Point defects in crystals that contain hafnium: distance to the site's neighbours, density of states near the Fermi level and change in volume per atom

This table holds calculated distance to the site's neighbours, density of states near the Fermi level and change in volume per atom for 16 point defects in crystals that contain hafnium. The calculations used PBEsol as implemented in VASP.

| crystal | crystal structure | defect | mean distance to neighbours (Å) | DOS within 0.4 eV of the Fermi level (states/eV per atom) | change in volume (%) |
|---|---|---|---|---|---|
| Hf2GaSb3 | P-4m2 | 25% W | 2.8951 | 0.367 | -3.2 |
| ZrHfN2 | Pmma | 25% W | 2.2055 | 0.325 | -2.0 |
| HfTi2CN2 | P-3m1 | W-doped, cell of 24 atoms | 2.1956 | 0.323 | -1.6 |
| Zr2Hf2CN3 | R-3m | W-doped, cell of 32 atoms | 2.2513 | 0.266 | -1.1 |
| Hf2CN | C2/m | Mo-doped, cell of 32 atoms | 2.2879 | 0.219 | -0.9 |
| Hf4N3 | R3m | 8.33% H | 2.2793 | 0.356 | -0.1 |
| Hf2VN3 | P-3m1 | 8.33% Zr | 2.2443 | 0.481 | 0.2 |
| HfNb5N6 | P-6m2 | 5.56% C | 2.1966 | 0.246 | 0.3 |
| Hf3TiC2N2 | R3m | 16.7% Zr | 2.2822 | 0.260 | 0.5 |
| Hf3InN4 | Pm-3m | Sn-doped, cell of 32 atoms | 2.3250 | 0.283 | 0.6 |
| ZrHfC2 | R-3m | B-doped, cell of 28 atoms | 2.3687 | 0.176 | 0.7 |
| ZrHfCo4Si4 | P4/mmm | 12.5% Ge | 2.2887 | 0.581 | 0.9 |
| HfTi3N4 | Cmmm | 25% O | 2.2434 | 0.373 | 1.2 |
| Hf4CN3 | I4/mmm | 16.7% B | 2.2895 | 0.229 | 2.4 |
| Zr2HfCN2 | P3m1 | 12.5% S | 2.4731 | 0.277 | 3.8 |
| Hf6CN5 | P2/m | 16.7% Sb | 2.4023 | 0.271 | 5.0 |

Of all entries, ZrHfCo4Si4 with 12.5% Ge shows the highest density of states near the Fermi level (0.581 states/eV per atom) and B-doped ZrHfC2 the lowest density of states near the Fermi level (0.176 states/eV per atom). Sorting by the density of states near the Fermi level gives no recognizable order in the distance to the site's neighbours. Similar density of states near the Fermi level, different distance to the site's neighbours: Hf2GaSb3 with 25% W with 0.367 states/eV per atom and 2.8951 Å, HfTi3N4 with 25% O with 0.373 states/eV per atom and 2.2434 Å.